Table of maximum gap near the Fermi level, distance to the site's neighbours and change in volume per atom for point defects in crystals that contain gallium

The table lists the maximum gap near the Fermi level, distance to the site's neighbours and change in volume per atom of 6 point defects in crystals that contain gallium, calculated with PBEsol in GPAW.

```
crystal    crystal structure                      defect  max. gap near the Fermi level (eV)  mean distance to neighbours (Å)  change in volume (%)
GaSb             zinc blende  Si-doped, cell of 32 atoms                                 0.2                            2.427                 -1.72
Ga2TeS2               I4_1md  Cd-doped, cell of 30 atoms                                 1.9                            2.593                  1.44
Al3Ga2As5                R3m  Si-doped, cell of 30 atoms                                 0.6                            2.399                 -0.12
Ga3AlAs4                Pmm2                    8.33% Si                                 0.7                            2.405                  0.18
Al3Ga4As7                R3m  Hg-doped, cell of 42 atoms                                 0.4                            2.586                  0.84
NaGaS2                 I-42d  Cd-doped, cell of 32 atoms                                 1.8                            2.669                  0.32
```

The distance to the site's neighbours ranges from 2.399 Å for Si-doped Al3Ga2As5 to 2.669 Å for Cd-doped NaGaS2. Crystals with a larger distance to the site's neighbours tend to have a larger change in volume per atom.

Si-doped GaSb and Si-doped Al3Ga2As5 are one exception to this tendency: Si-doped GaSb has the larger distance to the site's neighbours (2.427 Å against 2.399 Å), yet its change in volume per atom is smaller (-1.72 % against -0.12 %). Crystals that contain aluminium, 3 in number, have a mean distance to the site's neighbours of 2.463 Å, while the rest average 2.563 Å.